Density, bulk modulus and Young's modulus across crystals that contain carbon

Calculated density, bulk modulus and Young's modulus for 14 crystals that contain carbon follow. Method: r2SCAN, program: unnamed code.

| crystal | structure | density (g/cm³) | bulk modulus (GPa) | Young's modulus (GPa) |
|---|---|---|---|---|
| Ta2WCN2 | P3m1 | 15.2 | 368.5 | 630 |
| TaNbC2 | P4/nmm | 11.1 | 325.8 | 535 |
| TiTaCN | P4/mmm | 10.2 | 316.4 | 508 |
| TiC | rock salt | 4.9 | 263.4 | 466 |
| Hf4CN3 | Pm-3m | 13.5 | 275.0 | 447 |
| Ta6CN2 | P312 | 15.5 | 296.4 | 411 |
| NbWC | Pmn2_1 | 12.2 | 296.6 | 403 |
| NbAlC2 | P-6m2 | 5.6 | 227.6 | 334 |
| Si2SnC | P31m | 4.5 | 112.0 | 189 |
| Lu2C | R-3m | 9.7 | 78.0 | 112 |
| Mn2FeC6N6 | P-31m | 2.7 | 72.3 | 82 |
| Gd2C | R-3m | 7.7 | 49.8 | 69 |
| Na2PdC2 | P-3m1 | 3.3 | 49.3 | 56 |
| Cs2PdC2 | P-3m1 | 4.5 | 31.6 | 33 |

In most pairs of crystals, the one with the higher bulk modulus also has the higher density. Compare TaNbC2 and Ta6CN2: bulk modulus is 325.8 GPa and 296.4 GPa, density is 11.1 g/cm³ and 15.5 g/cm³. So TaNbC2 has the higher bulk modulus but the lower density. Averaged over the 4 crystals that contain tantalum, density is 13.0 g/cm³. Over the remaining crystals it is 6.9 g/cm³.